## Elemental crystals and their calculated mean nearest-neighbour distance and density

The following table reports calculated values of the mean nearest-neighbour distance and density for 16 elemental crystals, obtained at the r2SCAN+D3(BJ) level in the unnamed code.

| crystal | mean nearest-neighbour distance (Å) | density (g/cm³) |
|---|---|---|
| N (Pa-3) | 1.0928 | 1.09 |
| S (P4_2/mnm) | 1.8850 | 2.35 |
| C (diamond) | 1.5387 | 3.56 |
| Ti (bcc) | 2.7927 | 4.74 |
| Se (P4_2/mnm) | 2.1722 | 4.75 |
| Se (P3_121) | 2.3830 | 4.84 |
| Te (P3_121) | 2.8433 | 6.16 |
| V (bcc) | 2.5662 | 6.50 |
| Te (Pm-3m) | 3.1672 | 6.67 |
| Nb (bcc) | 2.8419 | 8.73 |
| Ag (bcc) | 2.8064 | 10.53 |
| Ag (P6_3/mmc) | 2.8747 | 10.60 |
| Ru (hcp) | 2.6335 | 12.57 |
| Ta (bcc) | 2.8509 | 16.85 |
| Au (fcc) | 2.8984 | 19.00 |
| Pt (fcc) | 2.7726 | 21.50 |

In most of these crystals a larger mean nearest-neighbour distance is matched by a higher density, although this holds as a tendency rather than a rule. A counterexample is provided by Te (Pm-3m), whose mean nearest-neighbour distance is larger than that of Pt (3.1672 Å against 2.7726 Å) while its density is lower (6.67 g/cm³ against 21.50 g/cm³). N has the lowest density in the table, 1.09 g/cm³, whereas that of Pt, 21.50 g/cm³, is the highest.